For this entry we calculated the Debye temperature, volume per atom and formation energy of 20 crystals that contain phosphorus, using SevenNet-0 as implemented in SevenNet 0.13.0.

```json
[
  {"crystal": "CdGeP2 (I-42d)", "elastic Debye temperature (K)": 253.0, "volume per atom (Å³)": 23.2, "formation energy (eV/atom)": -0.115},
  {"crystal": "Zn4Sn4Sb2AsP5 (P1)", "elastic Debye temperature (K)": 216.0, "volume per atom (Å³)": 25.5, "formation energy (eV/atom)": -0.159},
  {"crystal": "AlTlAsP (P3m1)", "elastic Debye temperature (K)": 213.9, "volume per atom (Å³)": 26.2, "formation energy (eV/atom)": -0.160},
  {"crystal": "Ga3InSb2AsP (Cm)", "elastic Debye temperature (K)": 207.7, "volume per atom (Å³)": 27.4, "formation energy (eV/atom)": -0.201},
  {"crystal": "Ga3InSb2P2 (Cm)", "elastic Debye temperature (K)": 216.2, "volume per atom (Å³)": 26.4, "formation energy (eV/atom)": -0.203},
  {"crystal": "Zn2PBr (P-6m2)", "elastic Debye temperature (K)": 230.5, "volume per atom (Å³)": 22.7, "formation energy (eV/atom)": -0.213},
  {"crystal": "In3As2P (C222_1)", "elastic Debye temperature (K)": 214.1, "volume per atom (Å³)": 28.3, "formation energy (eV/atom)": -0.223},
  {"crystal": "Al2In3BP6 (Cm)", "elastic Debye temperature (K)": 316.2, "volume per atom (Å³)": 21.5, "formation energy (eV/atom)": -0.226},
  {"crystal": "GaBP2 (P-4m2)", "elastic Debye temperature (K)": 393.5, "volume per atom (Å³)": 15.7, "formation energy (eV/atom)": -0.256},
  {"crystal": "AlGaSbP (Pmm2)", "elastic Debye temperature (K)": 261.0, "volume per atom (Å³)": 24.9, "formation energy (eV/atom)": -0.294},
  {"crystal": "AlGaIn3P5 (Imm2)", "elastic Debye temperature (K)": 304.7, "volume per atom (Å³)": 24.0, "formation energy (eV/atom)": -0.330},
  {"crystal": "Ga2AsP (R3m)", "elastic Debye temperature (K)": 295.2, "volume per atom (Å³)": 22.2, "formation energy (eV/atom)": -0.380},
  {"crystal": "Al5GaAs3P3 (P31m)", "elastic Debye temperature (K)": 380.9, "volume per atom (Å³)": 22.2, "formation energy (eV/atom)": -0.535},
  {"crystal": "Al3As2P (I-4m2)", "elastic Debye temperature (K)": 390.5, "volume per atom (Å³)": 22.5, "formation energy (eV/atom)": -0.543},
  {"crystal": "Al5As3P2 (R3m)", "elastic Debye temperature (K)": 399.0, "volume per atom (Å³)": 22.4, "formation energy (eV/atom)": -0.553},
  {"crystal": "Al4SbPN2 (P3m1)", "elastic Debye temperature (K)": 322.5, "volume per atom (Å³)": 15.9, "formation energy (eV/atom)": -0.574},
  {"crystal": "TaNbWP3 (Amm2)", "elastic Debye temperature (K)": 351.3, "volume per atom (Å³)": 15.4, "formation energy (eV/atom)": -0.768},
  {"crystal": "Zr4Hf2P5C (P3m1)", "elastic Debye temperature (K)": 392.3, "volume per atom (Å³)": 17.4, "formation energy (eV/atom)": -1.283},
  {"crystal": "LuScPCl (R3m)", "elastic Debye temperature (K)": 242.8, "volume per atom (Å³)": 19.8, "formation energy (eV/atom)": -1.547},
  {"crystal": "AlGa2P3O12 (C2)", "elastic Debye temperature (K)": 418.0, "volume per atom (Å³)": 13.7, "formation energy (eV/atom)": -2.339}
]
```

Where the Debye temperature is higher, the volume per atom is usually smaller. Take Al5As3P2 (Debye temperature 399.0 K, volume per atom 22.4 Å³) and Al4SbPN2 (Debye temperature 322.5 K, volume per atom 15.9 Å³). The first has the higher Debye temperature, but its volume per atom is larger, which goes against the trend.